Films with (001) faces, with minimum direct gap, mean nearest-neighbour distance, electron affinity and ionisation energy

This table holds calculated minimum direct gap, mean nearest-neighbour distance, electron affinity and ionisation energy for 15 films with (001) faces. The method is PBE, and the program is GPAW.

```
crystal	crystal structure	film	minimum direct gap (eV)	mean nearest-neighbour distance (Å)	electron affinity (eV)	ionisation energy (eV)
Si2SnO6(001)	C2/c	10.2 Å	1.442	1.70	5.9	7.3
Al2O3(001)	C2/m	11.0 Å	2.696	1.79	3.9	6.6
ZnWO4(001)	P2/c	7.5 Å	2.932	1.84	4.8	7.5
TiO2(001)	C2/m	12.7 Å	2.816	1.87	4.4	6.9
ZrGeSO3(001)	–	11 Å, S at the surface	1.553	1.93	4.9	6.0
AlN(001)	rock salt	10.1 Å	3.289	2.03	1.5	4.8
HfSnO4(001)	P2/c	10.6 Å	2.181	2.07	3.8	5.9
AlGaS3(001)	C2/m	13.8 Å	1.518	2.30	5.1	6.5
NaF(001)	rock salt	7.0 Å	5.575	2.34	1.2	6.8
KF(001)	rock salt	13.5 Å	5.174	2.69	0.8	6.0
AgCl(001)	rock salt	8.4 Å	2.498	2.78	4.4	5.6
CaSe(001)	rock salt	11.9 Å	2.255	2.95	2.6	4.8
PbTe(001)	rock salt	13.1 Å	1.113	3.08	3.5	4.6
KNaTe(001)	Pnma	18.8 Å	1.829	3.23	1.7	3.6
BaSe(001)	rock salt	16.7 Å	1.907	3.29	2.3	4.2
```

The mean nearest-neighbour distance ranges from 1.70 Å for Si2SnO6(001) up to 3.29 Å for BaSe(001). Crystals with a higher ionisation energy mostly have a smaller mean nearest-neighbour distance. KF(001) and AlN(001) go against this. KF(001) has the higher ionisation energy, 6.0 eV to 4.8 eV, while its mean nearest-neighbour distance of 2.69 Å is larger than the 2.03 Å of AlN(001).